This table gives calculated values, not measured ones: the shear modulus and Debye temperature of 14 crystals that contain gallium, obtained with PET-OMAD-S in UPET.

| crystal | shear modulus (GPa) | elastic Debye temperature (K) |
|---|---|---|
| Li4AlGa3C4 (P-43m) | 120.20 | 800 |
| Sc2AlGaN4 (P2/m) | 124.83 | 765 |
| Sc4GaInN6 (C2/m) | 121.11 | 690 |
| Sc2GaN3 (P-3m1) | 104.28 | 672 |
| Sc3Al3Ga2N8 (Cmm2) | 67.04 | 594 |
| ScV2GaO8 (P-1) | 57.49 | 537 |
| Sc2GaBiN4 (C2/m) | 87.34 | 501 |
| GaBAs2 (P3m1) | 53.27 | 399 |
| SrGa2P2 (P6_3/mmc) | 45.11 | 377 |
| Ga2CuPS2 (I-4m2) | 36.61 | 362 |
| AlGa7As6N2 (R3) | 46.31 | 358 |
| NaGaSe2 (R-3m) | 24.30 | 267 |
| AlGa3Ag4S8 (C2) | 20.24 | 256 |
| GaInAg2Te4 (I-4) | 16.52 | 176 |

- Crystals with a higher Debye temperature mostly have a higher shear modulus as well.
- Li4AlGa3C4 departs from this tendency: its Debye temperature is higher than that of Sc2AlGaN4 (800 K against 765 K), yet its shear modulus is lower (120.20 GPa against 124.83 GPa).
- For the 6 crystals that contain scandium, the mean Debye temperature comes to 626 K. The remaining crystals average 374 K.

Calculations of this kind do not show whether all of these crystals can be made, and some of them exist only on paper.